### A look at longitudinal speed of sound, heat capacity at 300 K and bulk modulus in crystals that contain lithium

Collected below are 10 crystals that contain lithium and their longitudinal speed of sound, heat capacity at 300 K and bulk modulus, each value the result of a PET-OMAD-S calculation in UPET.

| crystal | structure | longitudinal speed of sound (km/s) | isobaric heat capacity at 300 K (J/(K·mol of atoms)) | bulk modulus (GPa) |
|---|---|---|---|---|
| LiAl2Ir | Heusler | 5.1 | 21.9 | 130.6 |
| LiAg2Si | Heusler | 4.3 | 23.9 | 88.3 |
| Li3N | P6_3/mmc | 9.0 | 18.4 | 70.3 |
| LiMgAs | half-Heusler | 5.6 | 22.8 | 51.4 |
| LiAg3Br4 | Pm-3m | 3.1 | 26.1 | 44.2 |
| LiGa2CuTe4 | I-4 | 3.4 | 23.7 | 40.5 |
| NaLi3S2 | Pn-3m | 5.8 | 22.7 | 36.4 |
| BaLiAs | P-6m2 | 3.7 | 23.8 | 35.0 |
| Li2Te | antifluorite | 3.7 | 22.9 | 27.5 |
| LiMg | CsCl type | 5.9 | 23.4 | 25.2 |

Where the longitudinal speed of sound is higher, the heat capacity at 300 K is mostly lower. Not every pair fits. With a longitudinal speed of sound of 5.9 km/s, LiMg is ahead of LiAl2Ir at 5.1 km/s, but its heat capacity at 300 K of 23.4 J/(K·mol of atoms) is higher than the 21.9 J/(K·mol of atoms) of LiAl2Ir. Likewise, the longitudinal speed of sound of LiAg2Si is higher than that of LiGa2CuTe4, 4.3 km/s compared with 3.4 km/s, and still its heat capacity at 300 K is higher: 23.9 J/(K·mol of atoms) for LiAg2Si, 23.7 J/(K·mol of atoms) for LiGa2CuTe4.